Computed maximum shift of a host atom and outward shift of the neighbours across point defects in crystals that contain aluminium

The table below lists the calculated maximum shift of a host atom and outward shift of the neighbours of 8 point defects in crystals that contain aluminium. All values were obtained with PET-OMat-S+D3(BJ) in UPET 0.3.1.

```
crystal,crystal structure,defect,max. shift of a host atom (Å),mean outward shift of neighbours (Å)
LaScAl2O6,Imm2,"Sc vacancy, cell of 39 atoms",0.35,0.253
Al2TeSe,R3m,"Te-on-Se antisite, cell of 28 atoms",0.13,0.119
InAlSb2,P-4m2,"Al-on-In antisite, cell of 32 atoms",0.13,-0.128
AlIn5As5P,Cm,"P-on-In antisite (site 3 of 5), cell of 24 atoms",0.25,-0.147
Al2Se5,C2/m,"Al vacancy, cell of 41 atoms",0.64,-0.167
AlGa5As6,P3m1,"Ga vacancy (site 1 of 5), cell of 47 atoms",0.38,-0.238
AlInAsP,P3m1,"As vacancy (next to 3 Al and 1 In), cell of 35 atoms",0.75,-0.257
Al3GaSb2As2,Pm,"Al vacancy (site 3 of 3), cell of 31 atoms",0.46,-0.324
```

The maximum shift of a host atom and the outward shift of the neighbours tend to move in opposite directions: a larger maximum shift of a host atom usually comes with a smaller outward shift of the neighbours. Against this trend, the Sc vacancy in LaScAl2O6 has a larger maximum shift of a host atom than the Al-on-In antisite in InAlSb2 (0.35 Å versus 0.13 Å), and still the outward shift of the neighbours of the Sc vacancy in LaScAl2O6 is larger: 0.253 Å against -0.128 Å.